For 10 films that contain tellurium, the table gives the ionisation energy, electron affinity and band gap as calculated with PBE+D3(BJ) using SIESTA 5.4.2. All structures come from an earlier relaxation with PBE.

```
crystal           crystal structure    film  ionisation energy (eV)  electron affinity (eV)  band gap (eV)
B2Te5(100)                     I4/m   8.0 Å                     4.8                   3.991            0.9
MgHgTeSe(11-20)                 R3m  13.5 Å                     5.1                   3.941            1.2
Sb4Te5Se(010)                    Cm   8.5 Å                     4.8                   3.927            0.9
BeCdTeSe(11-20)                P3m1   8.3 Å                     5.7                   3.667            2.0
LiInTe2(11-20)                 P3m1   4.6 Å                     5.7                   3.550            2.1
Mg2ZnTe2S(11-20)               P3m1   6.5 Å                     5.6                   3.374            2.2
Ga2TeS2(100)                 I4_1md   7.2 Å                     5.1                   3.150            2.0
ZnCd2Te3(100)                 I-4m2   4.6 Å                     5.4                   3.126            2.2
Zn4CdTeS4(11-20)                R3m   4.0 Å                     6.0                   3.085            2.9
ZnCdTe2(11-20)                 P3m1   4.5 Å                     5.5                   2.816            2.7
```

In most cases, a crystal with a larger band gap also has a higher ionisation energy. One exception is ZnCd2Te3(100). It has a larger band gap than BeCdTeSe(11-20), 2.2 eV against 2.0 eV, but a lower ionisation energy, 5.4 eV against 5.7 eV.